Calculated ionisation energy and electron affinity of films that contain oxygen

Below are the ionisation energy and electron affinity of 19 films that contain oxygen. They were calculated with PBEsol. The program was the unnamed code.

| crystal | crystal structure | film | ionisation energy (eV) | electron affinity (eV) |
|---|---|---|---|---|
| SiO2(10-10) | P3_121 | 10.0 Å | 8.0 | 4.11 |
| Mg3ZnO4(110) | P4/mmm | 8.5 Å | 4.8 | 2.40 |
| ThHfAg2P2O2(100) | – | 8 Å, Hf at the surface | 4.0 | 3.77 |
| TaCrO4(100) | Pmn2_1 | 9.1 Å | 5.0 | 4.71 |
| Cs2O(001) | Pnnm | 10.5 Å | 1.7 | 1.31 |
| TiZnO3(0001) | R-3 | 13.8 Å | 6.4 | 3.31 |
| CaSnO3(11-20) | R-3 | 8.3 Å | 6.3 | 4.18 |
| SiGeO4(100) | Pmn2_1 | 8.3 Å | 6.9 | 5.71 |
| ScVO4(001) | I4_1/a | 7.9 Å | 7.8 | 5.36 |
| Na3VO4(100) | I-42m | 5.0 Å | 4.6 | 1.78 |
| ZrTiO4(110) | C2/m | 11.0 Å | 7.1 | 3.82 |
| ZnAlNO(100) | Pca2_1 | 5.5 Å | 5.5 | 3.43 |
| HfTiO4(100) | C2/m | 6.0 Å | 7.7 | 3.96 |
| Mg2ZnO3(11-20) | P-3m1 | 6.0 Å | 4.8 | 3.47 |
| Sr2GaSbO6(100) | I4/m | 5.5 Å | 5.4 | 3.37 |
| La2O3(0001) | P-3m1 | 12.1 Å | 5.5 | 1.55 |
| AlInO3(10-10) | P6_3/mmc | 11.3 Å | 5.6 | 4.29 |
| Sr3SiO(001) | Pnma | 14.1 Å | 1.8 | 1.66 |
| NbAlO4(100) | P2_1 | 4.9 Å | 7.6 | 4.56 |

The highest ionisation energy belongs to SiO2(10-10). The lowest ionisation energy belongs to Cs2O(001). In most cases, the crystal with the higher ionisation energy also has the larger electron affinity. Compare La2O3(0001) with ThHfAg2P2O2(100). The ionisation energy is higher for La2O3(0001) (5.5 eV against 4.0 eV). The electron affinity is smaller for La2O3(0001) (1.55 eV against 3.77 eV). This runs against the tendency. Likewise, TiZnO3(0001) has a higher ionisation energy than TaCrO4(100), with 6.4 eV against 5.0 eV. Despite this, the electron affinity of TiZnO3(0001) is smaller than that of TaCrO4(100), with 3.31 eV against 4.71 eV. In ionisation energy, La2O3(0001) and AlInO3(10-10) hardly differ (5.5 eV and 5.6 eV). In electron affinity they differ clearly (1.55 eV and 4.29 eV).